The table below lists the maximum shift of a host atom, density of states near the Fermi level, defect formation energy and outward shift of the neighbours of 18 point defects in crystals that contain nitrogen. All values were calculated with PBEsol in the unnamed plane-wave code.

| crystal | crystal structure | defect | max. shift of a host atom (Å) | DOS within 0.4 eV of the Fermi level (states/eV per atom) | defect formation energy (eV) | mean outward shift of neighbours (Å) |
|---|---|---|---|---|---|---|
| RuMo2N3 | Cmc2_1 | N vacancy (next to 5 Mo and 1 Ru), cell of 35 atoms | 0.10 | 0.528 | 1.50 | -0.01 |
| HfTi4N4 | I4/m | Ti-on-Hf antisite, cell of 36 atoms | 0.06 | 0.461 | -0.25 | -0.06 |
| Ru2WN3 | P3m1 | W vacancy (site 2 of 2), cell of 47 atoms | 0.13 | 0.579 | 2.18 | -0.09 |
| CrMoCN | P-6m2 | C-on-N antisite, cell of 32 atoms | 0.01 | 0.367 | 1.03 | 0.00 |
| Zr2HfTi2N5 | C2/m | Hf-on-Zr antisite, cell of 30 atoms | 0.03 | 0.372 | 0.02 | -0.03 |
| WMo7N8 | Pmm2 | Mo vacancy (site 1 of 5), cell of 31 atoms | 0.17 | 0.369 | 1.41 | 0.03 |
| TiTaCN | R3m | Ti vacancy, cell of 27 atoms | 0.13 | 0.265 | 4.32 | 0.06 |
| Ca6SiBiN2 | Fm-3m | Ca vacancy, cell of 39 atoms | 0.16 | 0.603 | 4.00 | 0.15 |
| HfTi2CN2 | I4/mmm | Ti vacancy, cell of 29 atoms | 0.16 | 0.277 | 4.16 | 0.11 |
| Hf2Ti3CN4 | R-3m | N vacancy (next to 6 Ti), cell of 39 atoms | 0.09 | 0.355 | 2.77 | 0.09 |
| ZrHfN2 | Pm | Hf vacancy (site 1 of 3), cell of 23 atoms | 0.11 | 0.259 | 3.12 | 0.10 |
| Zr3Ti4N7 | C2/m | Ti vacancy (site 2 of 2), cell of 41 atoms | 0.16 | 0.355 | 3.36 | 0.11 |
| Hf8C3N5 | C2/m | C-on-N antisite (site 3 of 3), cell of 32 atoms | 0.04 | 0.284 | 2.16 | 0.00 |
| WMoN2 | Pmm2 | N vacancy (next to 4 Mo and 2 W), cell of 31 atoms | 0.04 | 0.469 | 0.38 | -0.01 |
| HfTi3CN3 | R3m | Ti vacancy (site 1 of 3), +4.5% biaxial strain in the (0001) plane, cell of 31 atoms | 0.12 | 0.299 | 3.65 | 0.10 |
| RuWN | P4/nmm | W vacancy, cell of 23 atoms | 0.83 | 0.523 | -0.53 | -0.04 |
| ZrHfTiN3 | Imm2 | Hf vacancy, cell of 29 atoms | 0.16 | 0.291 | 3.01 | 0.08 |
| Hf4N3 | I4/mmm | N vacancy (site 2 of 2), cell of 34 atoms | 0.03 | 0.483 | 0.19 | 0.02 |

The largest outward shift of the neighbours in the table belongs to the Ca vacancy in Ca6SiBiN2, at 0.15 Å. At the other end, the W vacancy in Ru2WN3 has the smallest outward shift of the neighbours, at -0.09 Å. The outward shift of the neighbours mostly follows the defect formation energy. Crystals whose defect formation energy is higher generally show a larger outward shift of the neighbours.

The W vacancy in Ru2WN3 runs against this trend. Its defect formation energy is higher than that of the N vacancy in Hf4N3 (2.18 eV against 0.19 eV), yet its outward shift of the neighbours is smaller (-0.09 Å against 0.02 Å). Among these crystals, 3 contain ruthenium. Their mean outward shift of the neighbours is -0.05 Å, while the rest have a mean outward shift of the neighbours of 0.05 Å. These are neutral defects. Any atom added or removed is taken from or given to the pure element.